## Change in volume per atom and distance to the site's neighbours for a set of point defects in crystals that contain nitrogen

The following table gives calculated values for 10 point defects in crystals that contain nitrogen: the change in volume per atom and distance to the site's neighbours, obtained with MACE-MPA-0 in MACE.

```
crystal    crystal structure                      defect  change in volume (%)  mean distance to neighbours (Å)
B2PN                      Cm                    16.7% Zn                 50.81                            2.325
AlGa2N3                   Cm                     16.7% C                  1.75                            1.979
AlIn2AsN2                 Pm  Zn-doped, cell of 24 atoms                  1.19                            2.236
SiGeN2O                 P2_1  Al-doped, cell of 30 atoms                  1.07                            1.827
TiTaCN                   R3m   B-doped, cell of 28 atoms                  0.47                            2.189
Mg2SiGeN4               P2_1   O-doped, cell of 32 atoms                  0.31                            2.044
Zr2Hf2N3                 R3m   O-doped, cell of 28 atoms                  0.07                            2.318
SiGeSnN4                  Pm  Sb-doped, cell of 28 atoms                 −0.20                            1.970
Sc2InN3                 Amm2  Sn-doped, cell of 24 atoms                 −0.74                            2.164
Ti2N                I4_1/amd                        5% V                 −0.91                            2.025
```

No clear connection between the change in volume per atom and the distance to the site's neighbours can be read from this table. The change in volume per atom ranges from −0.91 % for Ti2N with 5% V to 50.81 % for B2PN with 16.7% Zn.